### Maximum shift of a host atom and density of states near the Fermi level of point defects in crystals that contain gold

Calculated values only: maximum shift of a host atom and density of states near the Fermi level of 8 point defects in crystals that contain gold, obtained with Quantum ESPRESSO 7.5 at the PBE level.

```
crystal	crystal structure	defect	max. shift of a host atom (Å)	DOS within 0.4 eV of the Fermi level (states/eV per atom)
CdAu3	Cu3Au type	O interstitial, cell of 33 atoms	0.37	0.30
Sr2AgAuP2	P-6m2	Ag vacancy, cell of 23 atoms	0.13	0.14
Li2AuGe	F-43m	Au-on-Li antisite (next to 4 Ge and 4 Li), cell of 32 atoms	0.09	0.24
ZnAu	CsCl type	Au vacancy, cell of 31 atoms	0.08	0.25
SrAuSi3	I4mm	Sr vacancy, cell of 24 atoms	0.08	0.34
TiAu	P4/nmm	Ti-on-Au antisite, cell of 32 atoms	0.07	0.79
ScAu3	P6_3/mmc	Au-on-Sc antisite, cell of 24 atoms	0.06	0.48
Au2Pd	I4/mmm	Au vacancy, cell of 26 atoms	0.05	0.48
```

Crystals with a larger maximum shift of a host atom mostly have a lower density of states near the Fermi level, though not in every case. Not every pair fits. The O interstitial in CdAu3 has 0.37 Å for the maximum shift of a host atom and the Au-on-Li antisite in Li2AuGe has 0.09 Å, but the density of states near the Fermi level of the O interstitial in CdAu3 (0.30 states/eV per atom) is higher than that of the Au-on-Li antisite in Li2AuGe (0.24 states/eV per atom).